### Calculation record: maximum atomic spin moment and gap between filled and empty levels of germanium-doped crystals

This table contains 9 germanium-doped crystals. For each, the maximum atomic spin moment and gap between filled and empty levels were calculated with r2SCAN in the unnamed code.

```
crystal   crystal structure                      defect  max. spin moment of an atom (μB)  gap between filled and empty levels (eV)
CaSb2O6               P-31m  Ge-doped, cell of 72 atoms                               0.1                                     0.000
LiNbO3                  R3c  Ge-doped, cell of 40 atoms                               0.2                                     0.000
Al5HO8               P6_3mc  Ge-doped, cell of 28 atoms                               0.2                                     0.000
ScNbO4                 P2/c  Ge-doped, cell of 48 atoms                               0.3                                     0.070
Ga2TeSe2             I4_1md  Ge-doped, cell of 40 atoms                               0.2                                     0.352
PbTiO3                 P4mm  Ge-doped, cell of 30 atoms                               0.5                                     0.467
NiO                    R-3m  Ge-doped, cell of 64 atoms                               1.6                                     0.518
CdS                wurtzite  Ge-doped, cell of 48 atoms                               0.6                                     0.628
Ta2O5                  C2/c  Ge-doped, cell of 28 atoms                               0.7                                     0.730
```

In most cases, a larger gap between filled and empty levels goes with a larger maximum atomic spin moment. Compared with Ge-doped ScNbO4, Ge-doped Ga2TeSe2 has a larger gap between filled and empty levels (0.352 eV against 0.070 eV) but a maximum atomic spin moment that is smaller (0.2 μB against 0.3 μB). This pair runs against the tendency. The maximum atomic spin moment ranges from 0.1 μB for Ge-doped CaSb2O6 to 1.6 μB for Ge-doped NiO.